**Calculated density of states near the Fermi level and work function for films that contain iridium**

Calculations with PBE in VASP 6.6.1 provide the density of states near the Fermi level and work function of the 9 films that contain iridium compiled below. Geometries were taken from a prior relaxation with PBEsol.

| crystal | crystal structure | film | DOS within 0.2 eV of the Fermi level (states/eV per atom) | work function (eV) |
|---|---|---|---|---|
| Al3Ir5W2(110) | – | 11 Å, W at the surface | 0.656 | 4.89 |
| AlCoPtIr(110) | – | 8 Å, Pt at the surface | 1.165 | 5.46 |
| CoNi2IrSi4(010) | – | 12 Å, Ir at the surface | 0.438 | 4.56 |
| AlIr(110) | CsCl type | 4.2 Å | 0.747 | 4.99 |
| IrSi(100) | Pnma | 11.1 Å | 0.631 | 4.97 |
| NiIrGe2(010) | P2_1/m | 3.6 Å | 0.654 | 4.61 |
| Ti2IrRuSi4(100) | – | 8 Å, Ru at the surface | 0.594 | 4.68 |
| Al4CuIr(100) | I422 | 12.1 Å | 0.393 | 4.24 |
| ScTiIr6(111) | – | 9 Å, Ti at the surface | 1.159 | 4.89 |

Across the table, work function and density of states near the Fermi level tend to increase together: crystals with a larger work function mostly have a higher density of states near the Fermi level. IrSi(100) and Al3Ir5W2(110) depart from this tendency. IrSi(100) has the larger work function (4.97 eV against 4.89 eV), yet its density of states near the Fermi level (0.631 states/eV per atom) is lower than that of Al3Ir5W2(110) (0.656 states/eV per atom). For the 3 crystals that contain silicon, the density of states near the Fermi level averages 0.554 states/eV per atom. The other crystals average 0.796 states/eV per atom.